The table lists the energy above the bulk, layer spacing and mean nearest-neighbour distance of 10 sheets that contain bromine. All values were calculated with PET-OMat-S+D3(BJ) in UPET.

<table>
<tr><th>crystal</th><th>form</th><th>energy above the bulk (J/m²)</th><th>layer spacing (Å)</th><th>mean nearest-neighbour distance (Å)</th></tr>
<tr><td>MgBr2</td><td>2 layers</td><td>0.21</td><td>6.255</td><td>2.6751</td></tr>
<tr><td>CaCdBr4</td><td>3 layers</td><td>0.20</td><td>6.313</td><td>2.8285</td></tr>
<tr><td>InBr3</td><td>3 layers</td><td>0.19</td><td>6.344</td><td>2.7100</td></tr>
<tr><td>SbBr3</td><td>2 layers</td><td>0.18</td><td>6.432</td><td>2.8277</td></tr>
<tr><td>Zn2PBr</td><td>4 layers</td><td>0.31</td><td>6.790</td><td>2.3652</td></tr>
<tr><td>Cd2AsBr</td><td>4 layers</td><td>0.29</td><td>7.128</td><td>2.6466</td></tr>
<tr><td>TiBrN</td><td>2 layers</td><td>0.29</td><td>8.251</td><td>2.2029</td></tr>
<tr><td>Zr2BrN2Cl</td><td>2 layers</td><td>0.31</td><td>9.458</td><td>2.3629</td></tr>
<tr><td>HfBrN</td><td>2 layers</td><td>0.32</td><td>9.748</td><td>2.3715</td></tr>
<tr><td>In2PBr</td><td>2 layers</td><td>0.22</td><td>11.062</td><td>2.6752</td></tr>
</table>

- In most cases, a larger mean nearest-neighbour distance goes with a lower energy above the bulk. There may be exceptions.
- HfBrN does not fit the trend when compared with TiBrN. It has the larger mean nearest-neighbour distance of the two (2.3715 Å and 2.2029 Å). However, its energy above the bulk is higher (0.32 J/m² and 0.29 J/m²).
- We split the table into two groups. The 3 crystals that contain nitrogen have a mean energy above the bulk of 0.31 J/m². The others average 0.23 J/m².